Results for sheets that contain tellurium: band gap and electron affinity

This step of the workflow collects the band gap and electron affinity of 12 sheets that contain tellurium, each calculated with r2SCAN+rVV10 using VASP. The crystal structures used here were relaxed beforehand with rev-vdW-DF2.

| crystal | form | band gap (eV) | electron affinity (eV) |
|---|---|---|---|
| WTe2 | 4 layers | 1.010 | 3.8 |
| PbSb2Te4 | single layer | 1.006 | 4.3 |
| Sn2BiSb3Te8 | single layer | 0.819 | 4.2 |
| Mo2Te3Se | 2 layers | 0.951 | 3.8 |
| GeSnBi4Te8 | 2 layers | 0.753 | 4.3 |
| CrSiTe3 | 2 layers | 0.687 | 4.5 |
| PbBi2Te4 | parallel, Te over a deeper Te | 0.805 | 4.4 |
| WMoTe4 | single layer | 1.205 | 3.7 |
| SnBiSbTe4 | 2 layers | 0.564 | 4.3 |
| Sb4Te5Se | single layer | 0.798 | 4.3 |
| Sn2TeSe | 2 layers | 0.827 | 3.5 |
| MoTe2 | turned 180°, Te over a hollow | 1.185 | 3.9 |

As a general tendency, the band gap and the electron affinity move in opposite directions: crystals whose band gap is larger usually have a smaller electron affinity. One exception is MoTe2 compared with Sn2TeSe: its band gap is larger, 1.185 eV against 0.827 eV, but its electron affinity of 3.9 eV is larger than the 3.5 eV of Sn2TeSe. PbSb2Te4 and Sn2BiSb3Te8 also depart from the tendency: the band gap is larger for PbSb2Te4 (1.006 eV) than for Sn2BiSb3Te8 (0.819 eV), whereas the electron affinity is larger for PbSb2Te4 (4.3 eV) than for Sn2BiSb3Te8 (4.2 eV).